## On the mean nearest-neighbour distance and bulk modulus of crystals of space group Cm

Collected below are the mean nearest-neighbour distance and bulk modulus of 12 crystals of space group Cm, obtained from PET-MAD-S 1.6+D3(BJ) calculations carried out with UPET.

\begin{tabular}{lrr}
\hline
crystal & mean nearest-neighbour distance (Å) & bulk modulus (GPa) \\
\hline
W3MoS2O6 & 2.090 & 113.69 \\
Sc4AlGa2InN8 & 2.137 & 212.77 \\
Y3Sc2GaN6 & 2.152 & 151.43 \\
Ga3Se2S & 2.402 & 34.28 \\
AlIn7S8 & 2.473 & 33.94 \\
ZrHf3Se7S & 2.626 & 32.34 \\
Ga2In3Sb5 & 2.710 & 45.82 \\
AlIn7Te8 & 2.774 & 24.51 \\
Sb6Te4Se4S & 2.859 & 30.12 \\
Bi3SbTe3Se2S & 2.884 & 31.75 \\
Bi4TeSe3S2 & 2.886 & 35.40 \\
BiSbTe3 & 3.044 & 27.96 \\
\hline
\end{tabular}

Crystals with a higher bulk modulus tend to have a smaller mean nearest-neighbour distance. The tendency is not without exceptions. Thus Bi4TeSe3S2 has a higher bulk modulus than ZrHf3Se7S (35.40 GPa against 32.34 GPa), yet its mean nearest-neighbour distance is larger: 2.886 Å compared with 2.626 Å. In the case of Ga2In3Sb5 and Ga3Se2S, the trend fails as well. With 45.82 GPa, the bulk modulus of Ga2In3Sb5 is higher than that of Ga3Se2S (34.28 GPa), whereas the mean nearest-neighbour distance of Ga2In3Sb5, at 2.710 Å, is larger than the 2.402 Å of Ga3Se2S. No crystal in the table exceeds Sc4AlGa2InN8 in bulk modulus (212.77 GPa), and none falls below AlIn7Te8 (24.51 GPa).